We ran r2SCAN calculations in VASP 6.6.1 on 10 crystals of three elements, and what you see in the table are the resulting band gap, minimum optical phonon frequency, effective hole mass and lattice thermal conductivity at 300 K.

```
crystal           band gap (eV)  min. optical phonon at Γ (cm⁻¹)  hole mass (mₑ)  lattice thermal conductivity at 300 K (W/(m K))
Ca2MgSe3 (P-3m1)            2.7                               91           0.448                                                6
Cd2TeSe (P-4m2)             0.9                               37           0.212                                                5
Al2TeSe4 (I4/m)             1.7                               91           0.951                                                5
YInN2 (I4_1/amd)            1.6                              120           0.634                                               10
Si7SnC8 (F-43m)             1.7                              170           0.614                                              152
InAsS4 (I-4)                2.3                               77           0.972                                                3
Ca2MgTe3 (P-3m1)            2.1                               65           0.374                                                3
InSiP (R3m)                 1.1                               51           0.240                                               38
Al2CO (I-42d)               2.3                              281           1.310                                               42
Si7PbC8 (F-43m)             1.8                              137           0.771                                              118
```

A crystal with a higher minimum optical phonon frequency here usually also has a higher lattice thermal conductivity at 300 K, though it isn't a strict rule. Against the trend, Al2TeSe4 has a higher minimum optical phonon frequency than InSiP, 91 cm⁻¹ against 51 cm⁻¹, and a lattice thermal conductivity at 300 K that is lower, 5 W/(m K) against 38 W/(m K). Take the 3 crystals that contain carbon. Their mean lattice thermal conductivity at 300 K is 104 W/(m K). For the remaining crystals it's 10 W/(m K).